**Calculated densities of states near the Fermi level of crystals of space group P4mm**

The following table gathers 10 crystals of space group P4mm, together with their densities of states near the Fermi level as calculated at the SCAN level in VASP. Before these calculations, all structures were relaxed with a different method, PBE. Only the mean atomic mass stands apart here, as it is obtained from the formula and not from the calculations.

```
crystal	mean atomic mass (u)	DOS within 0.2 eV of the Fermi level (states/eV per atom)
Hf3MoC2N2	85.4	0.393
Ta4PBr	139.1	0.617
Co3Ni3Mo2	68.1	1.119
ZnCoNiSn	75.4	0.454
CoCu2Ag3	84.9	0.571
Mn3Co3Ni4	57.6	0.656
Cu2PbAsP	88.0	0.351
ZrInAuPd	127.4	0.347
MnCoNiPt	91.9	0.640
Al3CoNiRu	49.9	0.360
```

Knowing the mean atomic mass of a crystal here tells you little about its density of states near the Fermi level, since the two show no clear connection. Averaged over the 6 crystals that contain cobalt, the density of states near the Fermi level comes to 0.633 states/eV per atom, compared with 0.427 states/eV per atom for the rest of the table.